**Calculated change in volume per atom and distance to the site's neighbours for point defects in crystals that contain oxygen**

The following table gives calculated values of change in volume per atom and distance to the site's neighbours for 12 point defects in crystals that contain oxygen. All calculations used PBEsol and were run in VASP.

| crystal | crystal structure | defect | change in volume (%) | mean distance to neighbours (Å) |
|---|---|---|---|---|
| Zn2SiO4 | I-42d | In-doped, cell of 28 atoms | 4.92 | 2.0369 |
| Li3PO4 | Pmn2_1 | Br-doped, cell of 32 atoms | 7.78 | 2.2720 |
| SrTiO3 | cubic perovskite | 12.5% V | -0.74 | 1.9084 |
| FeCO3 | R-3c | 12.5% B | -0.28 | 1.3824 |
| PbTiO3 | P4mm | 5.56% Cl | 6.76 | 2.3994 |
| Al2CuO4 | spinel | In-doped, cell of 28 atoms | 2.84 | 2.0185 |
| ScIn2Cu3O6 | P-3m1 | Zn-doped, cell of 36 atoms | 0.91 | 1.8853 |
| Ta2O5 | Pmmn | 12.5% Hf | 1.34 | 2.0587 |
| Ba2HfTiO6 | Amm2 | Zr-doped, cell of 40 atoms | 1.25 | 2.0778 |
| TiVAl2O6 | R-3 | Ru-doped, cell of 40 atoms | -0.08 | 2.0655 |
| NaCdO2 | R-3m | 14.3% Mn | -2.74 | 1.8712 |
| MgO | wurtzite | Al-doped, cell of 36 atoms | 0.56 | 1.8125 |

The distance to the site's neighbours is largest for PbTiO3 with 5.56% Cl and smallest for FeCO3 with 12.5% B, at 2.3994 Å and 1.3824 Å respectively. A larger change in volume per atom mostly goes with a larger distance to the site's neighbours in this table. An exception: In-doped Zn2SiO4 has a larger change in volume per atom than Zr-doped Ba2HfTiO6 (4.92 % and 1.25 %), but the distance to the site's neighbours of In-doped Zn2SiO4, 2.0369 Å, is smaller than that of Zr-doped Ba2HfTiO6, 2.0778 Å.